### Computed degree of spin polarisation near the Fermi level and maximum atomic spin moment of crystals that contain copper

The values below were calculated, not measured. They cover degree of spin polarisation near the Fermi level and maximum atomic spin moment for 11 crystals that contain copper and were obtained with r2SCAN in Quantum ESPRESSO. Before these calculations, the structures had been relaxed with PBEsol.

\begin{tabular}{lrrr}
\hline
crystal & structure & degree of spin polarisation (\%) & max. spin moment of an atom (μB) \\
\hline
Al2CoCu & P4/mmm & 5.51 & 0.8 \\
TiCu & CsCl type & 18.21 & 0.7 \\
Co3Cu4Pt & P3m1 & 39.74 & 2.0 \\
AlCo3Cu4 & P3m1 & 41.30 & 2.0 \\
CoCu & NiAs type & 52.09 & 2.0 \\
CoCu & R-3m & 53.91 & 2.0 \\
AlNi6Cu & P4/mmm & 54.49 & 0.6 \\
CoCu & CsCl type & 65.60 & 1.9 \\
CoNiCu & Cm & 67.82 & 2.0 \\
CuRh & CsCl type & 68.01 & 1.0 \\
ZnCd2CuO4 & P3m1 & 85.36 & 0.6 \\
\hline
\end{tabular}

No clear relation between degree of spin polarisation near the Fermi level and maximum atomic spin moment was found in this table. With a degree of spin polarisation near the Fermi level of 53.91 %, CoCu (R-3m) was close to AlNi6Cu at 54.49 %. In maximum atomic spin moment, however, the two stood apart, at 2.0 μB and 0.6 μB.